# Crystals of space group Fm-3m that contain bismuth and their formation energy and mean nearest-neighbour distance

The table below lists the formation energy and mean nearest-neighbour distance of 9 crystals of space group Fm-3m that contain bismuth. All values were calculated with SevenNet-0 in SevenNet 0.13.0.

```
crystal     formation energy (eV/atom)  mean nearest-neighbour distance (Å)
Ca2TiBiO6                        −2.29                                2.162
Ba2IrBiO6                        −1.75                                2.235
TiSn2BiO6                        −1.49                                2.172
Cs2AgBiCl6                       −1.44                                2.960
RbK2BiI6                         −1.13                                3.405
RbNa2BiI6                        −0.89                                3.378
RbLi2BiI6                        −0.76                                3.380
Rb3Bi                            −0.29                                3.939
AuBi3                             0.15                                3.323
```

The mean nearest-neighbour distance ranges from 2.162 Å for Ca2TiBiO6 to 3.939 Å for Rb3Bi. Where the formation energy is higher, the mean nearest-neighbour distance is mostly larger too. AuBi3 and RbK2BiI6 run against this tendency. AuBi3 has the higher formation energy (0.15 eV/atom against −1.13 eV/atom), yet its mean nearest-neighbour distance is smaller (3.323 Å against 3.405 Å). In the sequence RbLi2BiI6 3.380 Å, RbNa2BiI6 3.378 Å, RbK2BiI6 3.405 Å, the mean nearest-neighbour distance does not change monotonically.